The volume per atom, minimum optical phonon frequency and density of 9 crystals of 5 elements were computed with PET-OMAD-S in UPET 0.3.1. The table collects the results.

| crystal | structure | volume per atom (Å³) | min. optical phonon at Γ (cm⁻¹) | density (g/cm³) |
|---|---|---|---|---|
| Mg4ZrSi2SnN8 | P1 | 12.164 | 146 | 4.1 |
| La2Sc2Ga2InN7 | Imm2 | 12.876 | −274 | 6.6 |
| BaSr2TiCrO8 | R3m | 14.869 | −107 | 4.6 |
| ZrCuAgHgS4 | I-4 | 22.061 | 37 | 5.6 |
| Mg2CdPI2Cl | P4/mmm | 25.746 | −88 | 4.4 |
| CsKAgAuCl6 | F-43m | 25.756 | −122 | 4.4 |
| Ag2HgSnSe3S | Cm | 26.410 | 23 | 6.3 |
| CrWMoTeSe12 | P4 | 29.655 | −38 | 4.9 |
| CsRbZrI3Br3 | C2 | 38.442 | 17 | 4.5 |

No clear relation between the volume per atom and the density is apparent in these data. Density equals the mean atomic mass divided by the volume per atom. The mass is taken in u and the volume in Å³. A factor of 1.6605 then gives g/cm³. At 38.442 Å³, the volume per atom of CsRbZrI3Br3 is the largest in the set. The volume per atom of Mg4ZrSi2SnN8 is the smallest, at 12.164 Å³.

The table lists imaginary frequencies as negative numbers. Where one appears, the structure is unstable as given.